### Results for films that contain silicon: mean nearest-neighbour distance, ionisation energy and band gap

PBEsol calculations in VASP give the mean nearest-neighbour distance, ionisation energy and band gap shown below for 11 films that contain silicon.

```
crystal	crystal structure	film	mean nearest-neighbour distance (Å)	ionisation energy (eV)	band gap (eV)
ZrTiSi2Ge2(100)	C2	4.4 Å	2.490	4.30	0.000
ZnSiCS(11-20)	–	8 Å, S at the surface	1.969	4.84	0.750
HfSi2C3(110)	Cmc2_1	9.9 Å	1.894	3.66	0.601
CaLi2SiO4(100)	I-42m	7.6 Å	1.789	6.95	3.712
Si2Ge2PN3O2(100)	–	10 Å, P at the surface	1.736	5.72	1.915
Ga2SiGeO7(010)	Cm	8.2 Å	1.729	7.76	2.859
Zn2SiO4(110)	I-42d	5.0 Å	1.704	7.65	2.779
Li2SiO3(110)	Cmc2_1	4.7 Å	1.692	5.67	3.937
LiInSi2O6(001)	C2/c	5.1 Å	1.689	6.05	1.319
TiSiO4(010)	Pmc2_1	15.3 Å	1.655	6.53	3.123
SiO2(0001)	–	7 Å, O at the surface	1.589	8.53	3.588
```

Where the ionisation energy is higher, the mean nearest-neighbour distance is usually smaller. One case against the tendency is CaLi2SiO4(100) versus Li2SiO3(110): ionisation energy 6.95 eV against 5.67 eV, but mean nearest-neighbour distance 1.789 Å against 1.692 Å, so the mean nearest-neighbour distance of CaLi2SiO4(100) is larger. Compared with LiInSi2O6(001), Ga2SiGeO7(010) too has a higher ionisation energy (7.76 eV to 6.05 eV) and yet a larger mean nearest-neighbour distance (1.729 Å to 1.689 Å).